The values below are work function and density of states near the Fermi level of 6 films with (110) faces, computed with r2SCAN+rVV10 as implemented in the unnamed plane-wave code. A prior relaxation with PBEsol provided the crystal structures for these calculations.

| crystal | crystal structure | film | work function (eV) | DOS within 0.2 eV of the Fermi level (states/eV per atom) |
|---|---|---|---|---|
| MnCo2Si(110) | Heusler | 7.9 Å | 4.704 | 0.5 |
| CoNiRuGe6(110) | Imm2 | 13.1 Å | 4.844 | 0.5 |
| FeNi(110) | P4/mmm | 8.7 Å | 4.710 | 0.7 |
| FeNi2(110) | I4/mmm | 5.2 Å | 4.804 | 0.9 |
| NiPd(110) | P4/mmm | 9.4 Å | 5.007 | 1.1 |
| Pt(110) | fcc | 4.2 Å | 5.397 | 2.3 |

Crystals with a higher density of states near the Fermi level mostly have a larger work function as well, though not without exception. FeNi(110) has a higher density of states near the Fermi level than CoNiRuGe6(110) (0.7 states/eV per atom against 0.5 states/eV per atom), yet its work function is smaller: 4.710 eV against 4.844 eV.